### Calculated change in volume per atom, distance to the site's neighbours and density of states near the Fermi level of point defects in crystals that contain nitrogen

We calculated the change in volume per atom, distance to the site's neighbours and density of states near the Fermi level of 11 point defects in crystals that contain nitrogen. The method was PBEsol, and the runs were done in Quantum ESPRESSO 7.5.

```
crystal,crystal structure,defect,change in volume (%),mean distance to neighbours (Å),DOS within 0.4 eV of the Fermi level (states/eV per atom)
Zr2N,rutile,25% Nb,-4.235,2.16,0.473
HfNbN2,P-6m2,"Ta-doped, cell of 36 atoms",-0.490,2.22,0.330
W2MoN3,P-6m2,"C-doped, cell of 24 atoms",0.139,2.17,0.487
MoN,P6_3/mmc,25% W,0.526,2.12,0.384
Hf5TiC2N4,C2/m,20% Zr,0.577,2.29,0.281
Ta3VW2N6,Pmm2,16.7% O,0.842,2.25,0.471
Ti2AlN,P6_3/mmc,"S-doped, cell of 32 atoms",3.027,2.23,0.453
NbN,WC type,"25% Sn, +0.75% biaxial strain in the (0001) plane",3.731,2.33,0.279
HfTiCN,Pm,25% Cl,5.360,2.39,0.374
AlIn2AsN2,Pm,"Pb-doped, cell of 24 atoms",7.271,2.51,0.120
HfTi2N3,P-3m1,16.7% Se,11.178,2.69,0.428
```

The change in volume per atom and the distance to the site's neighbours tend to move together. A larger change in volume per atom usually comes with a larger distance to the site's neighbours. There can be exceptions. MoN with 25% W and Ta-doped HfNbN2 break the pattern. The change in volume per atom of MoN with 25% W is larger: 0.526 % against -0.490 %. But its distance to the site's neighbours is smaller: 2.12 Å against 2.22 Å. One more exception involves S-doped Ti2AlN and Hf5TiC2N4 with 20% Zr. On change in volume per atom, S-doped Ti2AlN is ahead with the larger value: 3.027 % against 0.577 %. On distance to the site's neighbours, though, S-doped Ti2AlN comes out smaller: 2.23 Å against 2.29 Å. Look at the 4 crystals that contain titanium. On average their distance to the site's neighbours is 2.40 Å. For the rest it is 2.25 Å.